**A table of maximum atomic spin moment, distance to the site's neighbours and change in volume per atom for point defects in crystals that contain oxygen**

The table lists the maximum atomic spin moment, distance to the site's neighbours and change in volume per atom of 10 point defects in crystals that contain oxygen, calculated with PBE in Quantum ESPRESSO.

```
crystal,crystal structure,defect,max. spin moment of an atom (μB),mean distance to neighbours (Å),change in volume (%)
VCrO4,Cmcm,25% Hf,2.1,1.946,2.237
VO2,rutile,25% Cr,2.1,1.948,-0.259
Li2PdP2O7,Imma,"F-doped, cell of 24 atoms",0.6,1.854,3.868
MgZn3O4,P-43m,8.33% Cu,0.6,2.008,-0.300
YTaO4,P2/c,12.5% N,0.5,2.001,1.235
SiGe3O8,Cmmm,"Ag-doped, cell of 48 atoms",0.4,2.036,3.289
HfTi3O8,P2/m,6.25% F,0.3,2.158,1.704
BaZrO3,cubic perovskite,"Sb-doped, cell of 35 atoms",0.2,2.160,0.715
Mg2GeSnO6,R3,"Bi-doped, cell of 40 atoms",0.2,2.244,1.455
ZrHfO4,P-4m2,"Bi-doped, cell of 24 atoms",0.1,2.220,3.173
```

The distance to the site's neighbours and the maximum atomic spin moment tend to move in opposite directions: a larger distance to the site's neighbours usually goes with a smaller maximum atomic spin moment. VO2 with 25% Cr and F-doped Li2PdP2O7 break the pattern. The distance to the site's neighbours is 1.948 Å for VO2 with 25% Cr and 1.854 Å for F-doped Li2PdP2O7, yet the maximum atomic spin moment of VO2 with 25% Cr, 2.1 μB, is larger than the 0.6 μB of F-doped Li2PdP2O7.